Computed net spin moment per atom and density of states near the Fermi level, crystals that contain oxygen

The net spin moment per atom and density of states near the Fermi level shown here were calculated for 11 crystals that contain oxygen with VASP at the r2SCAN level. The geometries come from a prior relaxation with PBE. Mean atomic masses are taken from the formulas, not from the calculations.

| crystal | structure | net moment per atom (μB) | DOS within 0.2 eV of the Fermi level (states/eV per atom) | mean atomic mass (u) |
|---|---|---|---|---|
| LiCoO2 | P4/mmm | 0.777 | 0.37 | 24 |
| MgCuO2 | P3m1 | 0.249 | 0.43 | 30 |
| CrMoO6 | P4/mmm | 0.009 | 0.63 | 30 |
| FeNiO3 | R32 | 0.001 | 0.56 | 33 |
| LuScTi2O6 | P-3m1 | 0.060 | 0.46 | 41 |
| Sr2ZrFeO6 | Fm-3m | 0.200 | 0.38 | 42 |
| SrFeO2 | P4/mmm | 0.896 | 0.28 | 44 |
| BaCoCO2 | P4/mmm | 0.092 | 0.51 | 48 |
| Ba2MnCoO6 | P4/mmm | 0.697 | 0.49 | 48 |
| SrCaHfRuO6 | F-43m | 0.200 | 0.26 | 50 |
| BaFe2PbO6 | P4/mmm | 0.792 | 0.14 | 55 |

- For most crystals, the larger the net spin moment per atom, the lower the density of states near the Fermi level.
- Compare Ba2MnCoO6 and Sr2ZrFeO6. With 0.697 μB, the net spin moment per atom of Ba2MnCoO6 is larger than the 0.200 μB of Sr2ZrFeO6, yet its density of states near the Fermi level, 0.49 states/eV per atom, is higher than 0.38 states/eV per atom.
- LiCoO2 and SrCaHfRuO6 also run against the trend. The net spin moment per atom of LiCoO2 is larger (0.777 μB against 0.200 μB), but the density of states near the Fermi level of LiCoO2, 0.37 states/eV per atom, is higher than the 0.26 states/eV per atom found for SrCaHfRuO6.